This table gives the volume per atom, formation energy and density of 8 crystals of space group P4/mmm as calculated with PET-OMat-S in UPET 0.3.1. The mean atomic mass in the table is not a calculated result but follows directly from the formula.

```
crystal      volume per atom (Å³)  formation energy (eV/atom)  density (g/cm³)  mean atomic mass (u)
Cs2MgPbBr6                 38.281                      -1.573            4.237                 97.67
CrCuTe2                    22.062                       0.018            6.976                 92.69
Li4BN2Cl                   17.097                      -0.928            1.239                 12.75
Ti2NbAl12Mo                15.659                      -0.378            4.032                 38.02
Nb2SiN                     14.190                      -0.193            6.667                 56.98
TiCu2W                     14.080                       0.159           10.579                 89.70
Mn4Ga5Ni                   13.206                      -0.191            7.885                 62.71
Nb3Co12Mo                  11.947                      -0.121            9.398                 67.62
```

Of all crystals in the table, Cs2MgPbBr6 has the largest volume per atom, at 38.281 Å³, and Nb3Co12Mo the smallest, at 11.947 Å³. In most pairs of crystals, the one with the larger volume per atom has the lower density.

Cs2MgPbBr6 and Li4BN2Cl go against this tendency: Cs2MgPbBr6 has the larger volume per atom (38.281 Å³ against 17.097 Å³), yet its density is higher, 4.237 g/cm³ against 1.239 g/cm³. Although Cs2MgPbBr6 has the larger volume per atom, it is the denser of the two because its atoms are heavier on average: 97.67 u against 12.75 u for Li4BN2Cl. Likewise, the volume per atom of CrCuTe2 is larger than that of Ti2NbAl12Mo, with 22.062 Å³ against 15.659 Å³, while the density of CrCuTe2 is higher, at 6.976 g/cm³ against 4.032 g/cm³. Comparing CrCuTe2 with Ti2NbAl12Mo, the volume per atom is larger for CrCuTe2, but the mean atomic mass is larger as well, 92.69 u against 38.02 u. This is why CrCuTe2 is the denser crystal. Nb2SiN and TiCu2W have nearly the same volume per atom, 14.190 Å³ and 14.080 Å³, but clearly different density: 6.667 g/cm³ against 10.579 g/cm³.